Point defects in crystals that contain silicon, with calculated maximum gap near the Fermi level and maximum atomic spin moment

For 12 point defects in crystals that contain silicon, the maximum gap near the Fermi level and maximum atomic spin moment were calculated with LDA in VASP and collected in the table below. Structural relaxation had been carried out earlier with a different method, PBE.

```
crystal	crystal structure	defect	max. gap near the Fermi level (eV)	max. spin moment of an atom (μB)
MnSiO4	Cmmm	Si vacancy, cell of 35 atoms	0.26	2.3
HfSiGe2O8	P2	Ge vacancy (site 1 of 2), cell of 23 atoms	3.24	0.5
Si3N4	I-43d	Si vacancy, cell of 27 atoms	3.34	0.4
ZrHfSi2O8	I-4	Zr vacancy, cell of 59 atoms	3.71	0.4
HfTiSi2O8	I-4m2	P-doped, cell of 36 atoms	0.94	0.3
Si2GeN4	Pm	Si vacancy (site 4 of 4), cell of 27 atoms	2.57	0.3
Mg2SiGeN4	Pc	C-doped, cell of 32 atoms	2.53	0.3
Hf5SiN8	F-43m	Hf vacancy (4-fold site), cell of 27 atoms	1.10	0.2
SiO2	P4_12_12	Ga-doped, cell of 24 atoms	4.94	0.1
Ge2SiN4	R3m	Si vacancy (4-fold site), cell of 27 atoms	2.06	0.1
Mg2SiGeO6	R3	In-doped, cell of 40 atoms	3.61	0.1
SiC	wurtzite	C vacancy, cell of 35 atoms	1.40	0.0
```

The maximum gap near the Fermi level of a crystal here gave no useful indication of its maximum atomic spin moment. Ga-doped SiO2 showed the largest maximum gap near the Fermi level in the table (4.94 eV), while the smallest maximum gap near the Fermi level, 0.26 eV, was found for the Si vacancy in MnSiO4.